Minimum optical phonon frequency, elastic constant C11, elastic constant C13 and volume per atom of crystals of space group P3m1

The table lists minimum optical phonon frequency, elastic constant C11, elastic constant C13 and volume per atom for 11 crystals of space group P3m1. All values were calculated with MACE-MPA-0 in MACE.

| crystal | min. optical phonon at Γ (cm⁻¹) | C11 (GPa) | C13 (GPa) | volume per atom (Å³) |
|---|---|---|---|---|
| Cd2TeSe | 31.21 | 54.41 | 23 | 33.50 |
| ZnPbS2 | 30.82 | 60.99 | 20 | 26.71 |
| Mg2Cd2TeS3 | 28.23 | 62.04 | 32 | 27.03 |
| TiSnSe | 43.41 | 75.96 | 7 | 21.61 |
| Zn5Hg3S8 | 20.67 | 89.66 | 39 | 22.61 |
| Al2In4Sb3P3 | 25.86 | 90.38 | 34 | 29.11 |
| AlCuAg2 | 54.72 | 122.96 | 66 | 15.96 |
| CoNi2Ru | 105.21 | 376.76 | 110 | 11.77 |
| ZrHfCrN3 | 90.89 | 396.82 | 153 | 10.69 |
| Ta3Nb4WC4 | 39.99 | 459.42 | 179 | 13.78 |
| TaW2Mo3C6 | 54.59 | 627.38 | 270 | 10.49 |

There is a tendency here. Crystals with a larger volume per atom mostly show a lower minimum optical phonon frequency. Cd2TeSe goes against this. Its volume per atom is larger than that of Zn5Hg3S8, 33.50 Å³ against 22.61 Å³. Yet its minimum optical phonon frequency is higher: 31.21 cm⁻¹ against 20.67 cm⁻¹.

The 3 crystals that contain sulfur have a mean minimum optical phonon frequency of 26.57 cm⁻¹. The others average 55.73 cm⁻¹. Minimum optical phonon frequency spans from 20.67 cm⁻¹ for Zn5Hg3S8 to 105.21 cm⁻¹ for CoNi2Ru. So CoNi2Ru has the highest minimum optical phonon frequency and Zn5Hg3S8 the lowest minimum optical phonon frequency. A similar volume per atom does not mean a similar minimum optical phonon frequency. ZrHfCrN3 and TaW2Mo3C6 show this: 10.69 Å³ and 10.49 Å³, but 90.89 cm⁻¹ and 54.59 cm⁻¹.

A caution: some of these crystals exist only on paper. Calculations of this kind do not show which ones can be made.